Values of minimum direct gaps calculated for crystals that contain scandium

The minimum direct gaps reported here for 13 crystals that contain scandium are calculated values. They were obtained with ABINIT 10.8.3, using LDA. The structures used here were obtained from a previous relaxation with PBE. The mean atomic mass is not a calculated quantity. It follows directly from the chemical formula.

| crystal | structure | mean atomic mass (u) | minimum direct gap (eV) |
|---|---|---|---|
| LiScCoH5 | P4/nmm | 14.48 | 0.16 |
| ScBN2 | P3m1 | 20.95 | 1.99 |
| Sc2O3 | R-3c | 27.58 | 4.14 |
| Sc2O3 | C2/m | 27.58 | 4.32 |
| YSc2AlN4 | I-4m2 | 32.73 | 0.36 |
| YScAlN3 | P3m1 | 33.81 | 1.44 |
| Sc2InN3 | P-3m1 | 41.13 | 1.00 |
| YSc2InN4 | I-4m2 | 43.71 | 0.70 |
| ScAgO2 | R-3m | 46.21 | 2.76 |
| ScInN2 | P3m1 | 46.95 | 1.12 |
| YScInN3 | I4mm | 48.45 | 0.60 |
| Ba2ScTaO6 | Pmm2 | 59.66 | 1.42 |
| ScTaPb2O6 | Fm-3m | 73.63 | 2.48 |

The minimum direct gap is largest for Sc2O3 (C2/m) (4.32 eV) and smallest for LiScCoH5 (0.16 eV). A systematic dependence of the minimum direct gap on the mean atomic mass cannot be identified from these data. Among the crystals in the table, 5 contain oxygen. Their mean minimum direct gap is 3.02 eV, while that of the others is 0.92 eV.